**Exercise: density and volume per atom across crystals that contain strontium**

Here 7 crystals that contain strontium are compared by their density and volume per atom, each value calculated with MACE-MPA-0+D3(BJ) as implemented in MACE 0.3.16.

| crystal | density (g/cm³) | volume per atom (Å³) |
|---|---|---|
| SrCaPCl (P4/mmm) | 3.038 | 26.530 |
| SrCaHf2O6 (P4mm) | 6.918 | 13.938 |
| Sr2HfTiO6 (P4mm) | 6.309 | 13.096 |
| Sr3ZrTi2O9 (P-3m1) | 5.129 | 12.817 |
| BaSrTi2O6 (P4/mmm) | 5.560 | 12.444 |
| Sr2SiO4 (I4/mmm) | 5.253 | 12.073 |
| Sr2NbAlO6 (Fm-3m) | 5.431 | 11.959 |

Of all entries, SrCaPCl shows the largest volume per atom (26.530 Å³), while Sr2NbAlO6 shows the smallest (11.959 Å³). If the crystals are sorted by volume per atom, the density column does not follow in any clear way. Here density follows from two quantities, the mean atomic mass and the volume per atom. Dividing the first (in u) by the second (in Å³) and multiplying by 1.6605 yields g/cm³.